### Density, mean nearest-neighbour distance and Fermi velocity in a set of crystals that contain tungsten

In the following table I have gathered the density, mean nearest-neighbour distance and Fermi velocity of 9 crystals that contain tungsten, which were obtained from PBEsol calculations carried out in VASP 6.6.1.

| crystal | structure | density (g/cm³) | mean nearest-neighbour distance (Å) | mean Fermi velocity (×10⁵ m/s) |
|---|---|---|---|---|
| TaW | Fd-3m | 18.35 | 2.7782 | 6.843 |
| AlW2 | Fmmm | 14.22 | 2.6797 | 5.591 |
| WSiGe | I4mm | 11.14 | 2.6286 | 5.000 |
| TaWSi2 | R-3m | 10.91 | 2.5046 | 4.659 |
| RuW | P4/nmm | 16.15 | 2.6906 | 4.097 |
| NbWSiC | Pmm2 | 9.82 | 2.2995 | 4.041 |
| NiW | Pmma | 15.58 | 2.5863 | 3.921 |
| AlNiRuW | F-43m | 11.64 | 2.5799 | 2.982 |
| TiCuAgW | P4mm | 11.19 | 2.6572 | 2.667 |

- There is a tendency in the table for a larger mean nearest-neighbour distance to go together with a higher density, even if not every crystal fits it.
- One exception can be seen when comparing WSiGe with AlNiRuW. Although WSiGe has the larger mean nearest-neighbour distance (2.6286 Å against 2.5799 Å), its density of 11.14 g/cm³ is lower than that of AlNiRuW, which is 11.64 g/cm³.
- The two ends of the range of density are TaW, with the highest density of 18.35 g/cm³, and NbWSiC, with the lowest density of 9.82 g/cm³.
- In terms of mean nearest-neighbour distance, NiW and AlNiRuW are almost the same (2.5863 Å against 2.5799 Å), whereas their density is clearly different (15.58 g/cm³ against 11.64 g/cm³).